In this example, GPAW and PBE were used to calculate the formation energy, volume per atom and density for 15 crystals of space group P-3m1, and the results are collected in the table below. Keep in mind that volumes from PBE usually come out slightly larger than measured, which makes the densities slightly too low.

```
crystal     formation energy (eV/atom)  volume per atom (Å³)  density (g/cm³)
W2Mo                              0.00                 16.01           16.032
Hf8Al2C3N3                       -1.14                 14.25           11.359
HfTi2Pb3O9                       -2.33                 13.30            8.653
Nb4BPTe2                         -0.49                 18.12            7.660
HgSnPb4S6                        -0.43                 25.68            7.223
LiCu2AgTe2                       -0.20                 19.83            6.939
FeMoP2                           -0.53                 13.29            6.674
Ni2IrSi6                         -0.39                 14.23            6.199
Ba2SrTi3O9                       -3.07                 12.81            5.615
Co2PdSi6                         -0.38                 13.97            5.188
YSc2N3                           -1.80                 12.50            4.891
AlInCu2Se4                       -0.37                 24.96            4.862
Zr2TiS6                          -1.18                 18.55            4.205
Lu2Mg9Sc                         -0.02                 23.91            3.551
SiCO4                            -1.31                 14.12            2.040
```

Among these crystals, HgSnPb4S6 has the largest volume per atom (25.68 Å³). The smallest value, 12.50 Å³, is found for YSc2N3. Next, compare formation energy and volume per atom. In this table, a higher formation energy usually goes along with a larger volume per atom. Looking closely, W2Mo and HgSnPb4S6 do not fit the pattern. The formation energy is 0.00 eV/atom for W2Mo and -0.43 eV/atom for HgSnPb4S6, while the volume per atom is 16.01 Å³ for W2Mo and 25.68 Å³ for HgSnPb4S6, so the volume per atom of W2Mo is smaller. For a further exception, take Co2PdSi6 and Zr2TiS6. You would expect Co2PdSi6, with the higher formation energy of -0.38 eV/atom against -1.18 eV/atom, to follow the trend. Its volume per atom, however, is smaller: 13.97 Å³ for Co2PdSi6 compared with 18.55 Å³ for Zr2TiS6. If we average separately, the 3 crystals that contain oxygen reach a mean volume per atom of 13.41 Å³, and the rest reach 17.94 Å³.